Density of states near the Fermi level and work function of films that contain molybdenum

I calculated the density of states near the Fermi level and work function of 10 films that contain molybdenum with PBE in GPAW, and the results are in the table below. The relaxation of the structures was done separately, with LDA, before these calculations.

```json
[
  {"crystal": "WMo(100)", "crystal structure": "Cmmm", "film": "6.3 Å", "DOS within 0.2 eV of the Fermi level (states/eV per atom)": 1.235, "work function (eV)": 4.01},
  {"crystal": "Ru3Mo(10-10)", "crystal structure": "–", "film": "9 Å, Mo at the surface", "DOS within 0.2 eV of the Fermi level (states/eV per atom)": 1.050, "work function (eV)": 4.20},
  {"crystal": "Ti3Mo2Si5(010)", "crystal structure": "–", "film": "10 Å, Mo at the surface", "DOS within 0.2 eV of the Fermi level (states/eV per atom)": 0.885, "work function (eV)": 4.24},
  {"crystal": "Nb2W3Mo2(100)", "crystal structure": "C2/m", "film": "9.9 Å", "DOS within 0.2 eV of the Fermi level (states/eV per atom)": 0.761, "work function (eV)": 3.84},
  {"crystal": "Ti3MoN2(100)", "crystal structure": "Imm2", "film": "8.2 Å", "DOS within 0.2 eV of the Fermi level (states/eV per atom)": 0.743, "work function (eV)": 3.54},
  {"crystal": "W3Mo2(100)", "crystal structure": "C2/m", "film": "12.8 Å", "DOS within 0.2 eV of the Fermi level (states/eV per atom)": 0.733, "work function (eV)": 4.32},
  {"crystal": "W2Mo(10-10)", "crystal structure": "P-3m1", "film": "15.4 Å", "DOS within 0.2 eV of the Fermi level (states/eV per atom)": 0.591, "work function (eV)": 4.30},
  {"crystal": "Al6CuIrMo(100)", "crystal structure": "I4mm", "film": "6.0 Å", "DOS within 0.2 eV of the Fermi level (states/eV per atom)": 0.552, "work function (eV)": 4.33},
  {"crystal": "WMoSi4(100)", "crystal structure": "Cmmm", "film": "9.0 Å", "DOS within 0.2 eV of the Fermi level (states/eV per atom)": 0.428, "work function (eV)": 4.26},
  {"crystal": "W2MoSi5Ge(010)", "crystal structure": "Fmm2", "film": "20.4 Å", "DOS within 0.2 eV of the Fermi level (states/eV per atom)": 0.327, "work function (eV)": 4.32}
]
```

Of all the crystals here, WMo(100) has the highest density of states near the Fermi level (1.235 states/eV per atom), while W2MoSi5Ge(010) has the lowest (0.327 states/eV per atom). Crystals with a higher density of states near the Fermi level mostly have a smaller work function. This does not hold for Ru3Mo(10-10) and Ti3MoN2(100). Although Ru3Mo(10-10) has a higher density of states near the Fermi level, 1.050 states/eV per atom against 0.743 states/eV per atom, its work function of 4.20 eV is larger than the 3.54 eV of Ti3MoN2(100). For the 3 crystals that contain silicon, the average density of states near the Fermi level is 0.547 states/eV per atom. For all the others it is 0.809 states/eV per atom.